# Point defects in crystals that contain selenium and their calculated outward shift of the neighbours, maximum shift of a host atom and density of states near the Fermi level

In this exercise we examine 6 point defects in crystals that contain selenium. The table reports their outward shift of the neighbours, maximum shift of a host atom and density of states near the Fermi level, each calculated with PBE as implemented in Quantum ESPRESSO.

<table>
<tr><th>crystal</th><th>crystal structure</th><th>defect</th><th>mean outward shift of neighbours (Å)</th><th>max. shift of a host atom (Å)</th><th>DOS within 0.4 eV of the Fermi level (states/eV per atom)</th></tr>
<tr><td>Cr2TeSe</td><td>P-3m1</td><td>Se-on-Te antisite, cell of 32 atoms</td><td>−0.1</td><td>0.12</td><td>0.536</td></tr>
<tr><td>LaSe</td><td>rock salt</td><td>La vacancy, cell of 31 atoms</td><td>0.0</td><td>0.02</td><td>0.552</td></tr>
<tr><td>PdSe2</td><td>Pa-3</td><td>Pd vacancy, cell of 23 atoms</td><td>0.0</td><td>0.07</td><td>0.574</td></tr>
<tr><td>Cd2SeS</td><td>R-3m</td><td>S vacancy, cell of 27 atoms</td><td>0.2</td><td>0.25</td><td>0.125</td></tr>
<tr><td>PtTeSe</td><td>P3m1</td><td>Te-on-Pt antisite, cell of 27 atoms</td><td>0.2</td><td>0.37</td><td>0.383</td></tr>
<tr><td>TiSnSeS3</td><td>Ima2</td><td>Sn-on-Se antisite, cell of 24 atoms</td><td>0.3</td><td>0.50</td><td>0.319</td></tr>
</table>

On the whole, crystals with a larger outward shift of the neighbours also have a larger maximum shift of a host atom. Consider, as a counterexample, the La vacancy in LaSe and the Se-on-Te antisite in Cr2TeSe. The outward shift of the neighbours is 0.0 Å for the La vacancy in LaSe and −0.1 Å for the Se-on-Te antisite in Cr2TeSe, whereas the maximum shift of a host atom is 0.02 Å and 0.12 Å, so the maximum shift of a host atom of the La vacancy in LaSe is smaller despite its larger outward shift of the neighbours. The outward shift of the neighbours is largest for the Sn-on-Se antisite in TiSnSeS3, which reaches 0.3 Å, and smallest for the Se-on-Te antisite in Cr2TeSe, which has −0.1 Å.